SIESTA was used with LDA to calculate the mean nearest-neighbour distance, density of states near the Fermi level and formation energy of 11 crystals that contain cobalt. The table gives the results.

```
crystal     structure  mean nearest-neighbour distance (Å)  DOS within 0.2 eV of the Fermi level (states/eV per atom)  formation energy (eV/atom)
Al4CoNiRu2       R-3m                               2.4851                                                       0.20                      -0.711
CoPd3Si3Ge         Pm                               2.3565                                                       0.28                      -0.564
V2CoPtSi4          Pm                               2.3588                                                       0.53                      -0.489
MnBe2Co       Heusler                               2.2403                                                       0.37                      -0.240
LiSc2Co       Heusler                               2.7044                                                       0.63                      -0.201
NbCo2Mo          Cmmm                               2.6027                                                       0.93                      -0.070
CoNi           P4/mmm                               2.3997                                                       1.12                       0.007
FeCoTe2         P-4m2                               2.4525                                                       0.83                       0.075
CoCuRhIr         P3m1                               2.5318                                                       1.08                       0.086
CoPtMo2Si2       R-3m                               2.4060                                                       0.82                       0.131
CoSnSb2           R3m                               2.5170                                                       0.85                       0.336
```

The formation energy is highest for CoSnSb2 and lowest for Al4CoNiRu2. The values are 0.336 eV/atom and -0.711 eV/atom. In most pairs of crystals, the one with the higher density of states near the Fermi level also has the higher formation energy. Check NbCo2Mo and CoPtMo2Si2 for yourself. NbCo2Mo has the higher density of states near the Fermi level (0.93 states/eV per atom, against 0.82 states/eV per atom for CoPtMo2Si2), yet its formation energy (-0.070 eV/atom) is lower than that of CoPtMo2Si2 (0.131 eV/atom). CoNi and CoSnSb2 form another exception. CoNi has the higher density of states near the Fermi level, 1.12 states/eV per atom against 0.85 states/eV per atom. Its formation energy is nonetheless lower, 0.007 eV/atom against 0.336 eV/atom.